Computed maximum atomic spin moment and maximum gap near the Fermi level across point defects in crystals that contain oxygen

The table lists maximum atomic spin moment and maximum gap near the Fermi level for 18 point defects in crystals that contain oxygen, all calculated with PBE in GPAW 26.7.0. These calculations use geometries relaxed earlier with PBEsol.

```json
[
  {"crystal": "Ga2TeSO", "crystal structure": "Imm2", "defect": "As-doped, cell of 30 atoms", "max. spin moment of an atom (μB)": 0.29, "max. gap near the Fermi level (eV)": 0.97},
  {"crystal": "BaSrMgTeO6", "crystal structure": "F-43m", "defect": "8.33% N", "max. spin moment of an atom (μB)": 0.27, "max. gap near the Fermi level (eV)": 1.04},
  {"crystal": "Fe2S3O12", "crystal structure": "R-3", "defect": "Al-doped, cell of 34 atoms", "max. spin moment of an atom (μB)": 4.04, "max. gap near the Fermi level (eV)": 1.06},
  {"crystal": "MgTa2O6", "crystal structure": "Pmn2_1", "defect": "P-doped, cell of 36 atoms", "max. spin moment of an atom (μB)": 0.23, "max. gap near the Fermi level (eV)": 1.43},
  {"crystal": "GeO2", "crystal structure": "P3_121", "defect": "Ge vacancy, cell of 26 atoms", "max. spin moment of an atom (μB)": 0.61, "max. gap near the Fermi level (eV)": 1.73},
  {"crystal": "Ga3InO6", "crystal structure": "R3", "defect": "16.7% Zn", "max. spin moment of an atom (μB)": 0.10, "max. gap near the Fermi level (eV)": 1.83},
  {"crystal": "MgZnO2", "crystal structure": "P-4m2", "defect": "Mg vacancy, cell of 31 atoms", "max. spin moment of an atom (μB)": 0.19, "max. gap near the Fermi level (eV)": 1.92},
  {"crystal": "MgCdSn2O6", "crystal structure": "R3", "defect": "25% Al", "max. spin moment of an atom (μB)": 0.08, "max. gap near the Fermi level (eV)": 1.95},
  {"crystal": "LiO", "crystal structure": "P-62m", "defect": "Cl-doped, cell of 36 atoms", "max. spin moment of an atom (μB)": 0.06, "max. gap near the Fermi level (eV)": 2.10},
  {"crystal": "Zn2GeO4", "crystal structure": "I-42d", "defect": "Zn vacancy, cell of 27 atoms", "max. spin moment of an atom (μB)": 0.15, "max. gap near the Fermi level (eV)": 2.18},
  {"crystal": "CaH12I2O6", "crystal structure": "P321", "defect": "Se-doped, cell of 42 atoms", "max. spin moment of an atom (μB)": 0.32, "max. gap near the Fermi level (eV)": 2.28},
  {"crystal": "Zr2HfGeO8", "crystal structure": "I-4", "defect": "N-doped, cell of 24 atoms", "max. spin moment of an atom (μB)": 0.26, "max. gap near the Fermi level (eV)": 2.62},
  {"crystal": "SiGe2SnO8", "crystal structure": "C2", "defect": "Al-doped, cell of 24 atoms", "max. spin moment of an atom (μB)": 0.17, "max. gap near the Fermi level (eV)": 2.95},
  {"crystal": "Al3GaO6", "crystal structure": "R3", "defect": "Ge-doped, cell of 40 atoms", "max. spin moment of an atom (μB)": 0.27, "max. gap near the Fermi level (eV)": 3.27},
  {"crystal": "ScAl2InO6", "crystal structure": "R3", "defect": "Zn-doped, cell of 40 atoms", "max. spin moment of an atom (μB)": 0.10, "max. gap near the Fermi level (eV)": 3.35},
  {"crystal": "Sc2TaNbO8", "crystal structure": "P2", "defect": "Hf-doped, cell of 24 atoms", "max. spin moment of an atom (μB)": 0.31, "max. gap near the Fermi level (eV)": 3.69},
  {"crystal": "Li2AlGaO4", "crystal structure": "C222_1", "defect": "25% Ti", "max. spin moment of an atom (μB)": 0.58, "max. gap near the Fermi level (eV)": 3.93},
  {"crystal": "SiO2", "crystal structure": "P3_221", "defect": "Si vacancy, cell of 26 atoms", "max. spin moment of an atom (μB)": 0.61, "max. gap near the Fermi level (eV)": 3.94}
]
```

Of all entries, the Si vacancy in SiO2 shows the largest maximum gap near the Fermi level (3.94 eV) and As-doped Ga2TeSO the smallest (0.97 eV). The maximum gap near the Fermi level does not follow the maximum atomic spin moment in any obvious way across these crystals. Split by whether they contain aluminium: 3 crystals do, with a mean maximum gap near the Fermi level of 3.52 eV, and the rest average 2.11 eV.